## Gap between filled and empty levels, distance to the site's neighbours and change in volume per atom of point defects in crystals that contain oxygen

Below are the gap between filled and empty levels, distance to the site's neighbours and change in volume per atom of 12 point defects in crystals that contain oxygen. Each value comes from a HISS calculation carried out in the unnamed plane-wave code.

| crystal | crystal structure | defect | gap between filled and empty levels (eV) | mean distance to neighbours (Å) | change in volume (%) |
|---|---|---|---|---|---|
| MgWO4 | P2/c | Se-doped, cell of 24 atoms | 3.44 | 2.2706 | 12.90 |
| SrZrO3 | Pnma | 4.17% P | 2.20 | 2.4632 | 3.37 |
| YCuO2 | R-3m | La-doped, cell of 28 atoms | 4.46 | 2.4110 | 2.48 |
| Bi2SeO2 | I4/mmm | Sb-doped, cell of 45 atoms | 1.75 | 2.0757 | 0.95 |
| SrTiO3 | I4/mcm | Re-doped, cell of 40 atoms | 2.22 | 1.9819 | 0.84 |
| CaVO2 | C2/m | Ti-doped, cell of 32 atoms | 2.82 | 2.2233 | 0.44 |
| Ta2O5 | Cmmm | 3.33% Se | 2.96 | 2.5470 | 0.37 |
| GeO2 | Pbcn | Cu-doped, cell of 24 atoms | 1.43 | 1.8927 | 0.30 |
| WO3 | P6/mmm | 11.1% Mn | 1.39 | 1.8218 | −0.92 |
| BaO | NiAs type | Ca-doped, cell of 36 atoms | 4.48 | 2.5440 | −1.74 |
| ZrO2 | P2_1/c | 25% Ru | 2.89 | 2.1421 | −2.33 |
| CaWO4 | I4_1/a | Lu-doped, cell of 24 atoms | 1.90 | 2.3338 | −4.78 |

The distance to the site's neighbours and the gap between filled and empty levels largely go together: a larger distance to the site's neighbours usually comes with a larger gap between filled and empty levels. Not every pair fits, however. Compared with Se-doped MgWO4, SrZrO3 with 4.17% P has the larger distance to the site's neighbours, 2.4632 Å against 2.2706 Å, and still its gap between filled and empty levels of 2.20 eV is smaller than the 3.44 eV of Se-doped MgWO4. Lu-doped CaWO4 and ZrO2 with 25% Ru also go against the tendency. With 2.3338 Å for Lu-doped CaWO4 and 2.1421 Å for ZrO2 with 25% Ru, Lu-doped CaWO4 has the larger distance to the site's neighbours, and yet its gap between filled and empty levels of 1.90 eV is smaller than that of ZrO2 with 25% Ru at 2.89 eV.